## Table of density of states near the Fermi level, band gap and volume per atom for crystals that contain sulfur

The table lists the density of states near the Fermi level, band gap and volume per atom of 8 crystals that contain sulfur, calculated with LDA in Quantum ESPRESSO 7.5. The column of mean atomic mass is obtained directly from the composition.

```json
[
  {"crystal": "TaMoTeS3", "structure": "P3m1", "DOS within 0.2 eV of the Fermi level (states/eV per atom)": 0.629, "band gap (eV)": 0.0, "volume per atom (Å³)": 18.831, "mean atomic mass (u)": 83},
  {"crystal": "NbWSeS3", "structure": "P3m1", "DOS within 0.2 eV of the Fermi level (states/eV per atom)": 0.436, "band gap (eV)": 0.0, "volume per atom (Å³)": 18.163, "mean atomic mass (u)": 75},
  {"crystal": "AlWS4", "structure": "Cmmm", "DOS within 0.2 eV of the Fermi level (states/eV per atom)": 0.584, "band gap (eV)": 0.0, "volume per atom (Å³)": 18.126, "mean atomic mass (u)": 57},
  {"crystal": "ReWSeS3", "structure": "P3m1", "DOS within 0.2 eV of the Fermi level (states/eV per atom)": 0.388, "band gap (eV)": 0.0, "volume per atom (Å³)": 17.357, "mean atomic mass (u)": 91},
  {"crystal": "RuS2", "structure": "rutile", "DOS within 0.2 eV of the Fermi level (states/eV per atom)": 0.367, "band gap (eV)": 0.0, "volume per atom (Å³)": 16.599, "mean atomic mass (u)": 55},
  {"crystal": "TlCu4S3", "structure": "P4/mmm", "DOS within 0.2 eV of the Fermi level (states/eV per atom)": 0.436, "band gap (eV)": 0.0, "volume per atom (Å³)": 16.023, "mean atomic mass (u)": 69},
  {"crystal": "VCoS4", "structure": "Cmmm", "DOS within 0.2 eV of the Fermi level (states/eV per atom)": 0.625, "band gap (eV)": 0.0, "volume per atom (Å³)": 15.288, "mean atomic mass (u)": 40},
  {"crystal": "Ti2S", "structure": "CdI2 type", "DOS within 0.2 eV of the Fermi level (states/eV per atom)": 0.573, "band gap (eV)": 0.0, "volume per atom (Å³)": 15.255, "mean atomic mass (u)": 43}
]
```

The volume per atom is largest for TaMoTeS3 and smallest for Ti2S, at 18.831 Å³ and 15.255 Å³ respectively. The table shows a broad positive relation between volume per atom and mean atomic mass: a larger volume per atom usually accompanies a higher mean atomic mass. The trend does not hold for NbWSeS3 relative to ReWSeS3: volume per atom 18.163 Å³ against 17.357 Å³, mean atomic mass 75 u against 91 u. The crystal with the larger volume per atom thus has the lower mean atomic mass. For the 3 members that contain tungsten, the mean volume per atom is 17.882 Å³. For all other members it is 16.399 Å³.